# Crystals of space group Fmm2: band gap and effective electron mass

The following table holds calculated band gap and effective electron mass for 6 crystals of space group Fmm2. SIESTA 5.4.2 was used with PBEsol for all of them.

```
crystal      band gap (eV)  electron mass (mₑ)
ScAl3Ga4P8             1.5                0.54
Hf2SiGeO8              4.6                1.00
Al2Ga2BiAs3            0.3                0.03
Sc3AlGa4P8             1.1                0.72
Li2Ga2TeSe3            0.8                0.14
Sc2Ag2TeSe3            1.3                0.85
```

Crystals with a larger band gap mostly have a larger effective electron mass as well. An exception is ScAl3Ga4P8. Its band gap of 1.5 eV is larger than the 1.1 eV of Sc3AlGa4P8. Its effective electron mass of 0.54 mₑ is smaller than the 0.72 mₑ of Sc3AlGa4P8. Hf2SiGeO8 has the largest effective electron mass, with 1.00 mₑ. Al2Ga2BiAs3 has the smallest, with 0.03 mₑ.